## Table of surface energy and work function for films that contain tungsten

The table lists the surface energy and work function of 14 films that contain tungsten. All values come from calculations with PBEsol in Quantum ESPRESSO.

| crystal | crystal structure | film | surface energy (J/m²) | work function (eV) |
|---|---|---|---|---|
| TiWN(11-20) | P3m1 | 6.0 Å | 3.01 | 3.651 |
| Nb2WMo2(0001) | R-3m | 13.8 Å | 3.55 | 3.951 |
| Hf2W2N5(010) | C2/m | 4.3 Å | 1.44 | 2.978 |
| NbWMoSi6(100) | Fmm2 | 4.6 Å | 2.32 | 4.272 |
| RhWS2O2(010) | Cmmm | 12.0 Å | 0.74 | 5.590 |
| W2Mo(001) | I4/mmm | 18.9 Å | 4.36 | 4.211 |
| W2Si3Ge(010) | Amm2 | 9.1 Å | 2.35 | 4.447 |
| TaW2N3(10-10) | P-62m | 12.9 Å | 2.28 | 4.589 |
| TiW4(010) | Fmmm | 4.5 Å | 3.27 | 4.729 |
| AgW4(110) | I4/mmm | 4.6 Å | 2.44 | 4.881 |
| NbWO4(010) | Cmmm | 10.5 Å | 1.34 | 4.641 |
| WB(110) | I4_1/amd | 5.5 Å | 2.95 | 4.837 |
| HfWO4(101) | P4/mmm | 11.4 Å | 1.05 | 3.832 |
| WGe2(001) | I4/mmm | 12.3 Å | 1.81 | 4.552 |

Of all entries, W2Mo(001) has the highest surface energy (4.36 J/m²) and RhWS2O2(010) the lowest surface energy (0.74 J/m²). The surface energy and the work function show no clear relation in this table. The 3 crystals that contain oxygen have a mean surface energy of 1.04 J/m², the others a mean of 2.71 J/m².